## Calculated values of effective electron mass and band gap for crystals of space group Pm

The effective electron mass and band gap of 9 crystals of space group Pm were computed at the PBEsol level with SIESTA. The table below gives the results. Structure relaxation had been done earlier with r2SCAN. The mean atomic mass column followed directly from each formula and was not calculated.

```
crystal        electron mass (mₑ)  band gap (eV)  mean atomic mass (u)
ZrSi3Ge2N8                  0.658            2.4                    31
Al6Sb5P                     0.180            0.6                    67
TaNb2AsO10                  1.017            1.3                    43
Si3Ge2PbN8                  0.471            1.6                    39
Al6As5P                     0.302            1.3                    47
HfSi3Ge2N8                  0.444            2.6                    37
Y3AlN4                      0.341            1.8                    44
AlIn3N4                     0.079            0.4                    53
NaLiSc2Hf4O12               1.657            4.0                    51
```

Where the effective electron mass was larger, the band gap was usually larger too. An exception appeared between TaNb2AsO10 and HfSi3Ge2N8. The effective electron mass was 1.017 mₑ for TaNb2AsO10 and 0.444 mₑ for HfSi3Ge2N8, but the band gap was 1.3 eV and 2.6 eV, so the band gap of TaNb2AsO10 was smaller.